Below we give the defect formation energy and outward shift of the neighbours for 14 point defects in crystals that contain calcium, as calculated with PET-OMat-S in UPET 0.3.1.

| crystal | crystal structure | defect | defect formation energy (eV) | mean outward shift of neighbours (Å) |
|---|---|---|---|---|
| CaMg3H8 | Immm | Mg vacancy (site 1 of 2), cell of 23 atoms | 4.528 | 0.41 |
| CaCd2As2 | P-3m1 | Ca vacancy, cell of 29 atoms | 3.789 | 0.00 |
| CaZrPt6 | P4/mmm | Ca vacancy, cell of 31 atoms | 3.479 | −0.09 |
| CaZrCo4Si4 | C2/m | Si vacancy (site 1 of 2), cell of 29 atoms | 3.472 | −0.05 |
| CaAgAs | P-62m | Ca vacancy, cell of 26 atoms | 3.284 | −0.03 |
| Ca2Si3C | R32 | Ca vacancy (next to 2 C, 6 Ca and 12 Si), cell of 23 atoms | 2.185 | 0.00 |
| Ca3Al2Ge2 | Immm | Ca vacancy (7-fold site), cell of 34 atoms | 2.057 | −0.07 |
| CaLi2ZrAs4 | P4mm | As-on-Li antisite, cell of 32 atoms | 1.413 | 0.06 |
| SrCa | P4/mmm | Ca vacancy, cell of 31 atoms | 0.818 | 0.00 |
| Ca2GaSn | Amm2 | Ga-on-Sn antisite, cell of 28 atoms | 0.559 | −0.11 |
| CaSi2 | R-3m | Si vacancy (site 1 of 2), cell of 23 atoms | 0.220 | −0.41 |
| Ca2AsCl | P3m1 | Cl-on-As antisite, +1.5% biaxial strain in the (0001) plane, cell of 36 atoms | −0.218 | 0.09 |
| CaMgO4 | P2_1/c | Ca-on-Mg antisite, cell of 24 atoms | −0.471 | 0.15 |
| CaPb3 | Cu3Au type | Ca-on-Pb antisite, cell of 32 atoms | −1.042 | 0.02 |

The highest defect formation energy belongs to the Mg vacancy in CaMg3H8 (4.528 eV) and the lowest defect formation energy to the Ca-on-Pb antisite in CaPb3 (−1.042 eV). Across the table, the defect formation energy gives no clear indication of the outward shift of the neighbours.

We treat the defects as neutral and take the pure elements as the source and sink of the exchanged atoms.